# On the minimum direct gaps of crystals that contain sulfur

For 9 crystals that contain sulfur, the table gives the minimum direct gaps as calculated with PBE in CP2K. All structures used here had first been relaxed with PBE+D3(BJ). The mean atomic mass requires no calculation of the crystal. It follows from the formula alone.

| crystal | mean atomic mass (u) | minimum direct gap (eV) |
|---|---|---|
| ZrSeS (C2/m) | 67 | 0.18 |
| ZrSeS (P2/m) | 67 | 0.50 |
| PtSnSe2S2 (P2/m) | 89 | 0.57 |
| Hf2TiSnS8 (Pm) | 65 | 0.61 |
| WSeS (C2/m) | 98 | 1.39 |
| WMoSeS3 (Cm) | 76 | 1.55 |
| WMoS4 (R3m) | 68 | 1.58 |
| MoSeS (P-3m1) | 69 | 1.61 |
| MoS2 (P6_3/mmc) | 53 | 1.74 |

The largest minimum direct gap in the table belongs to MoS2, the smallest minimum direct gap to ZrSeS (C2/m). The table shows no clear relation between minimum direct gap and mean atomic mass. The 4 crystals that contain molybdenum have a mean minimum direct gap of 1.62 eV, the others one of 0.65 eV.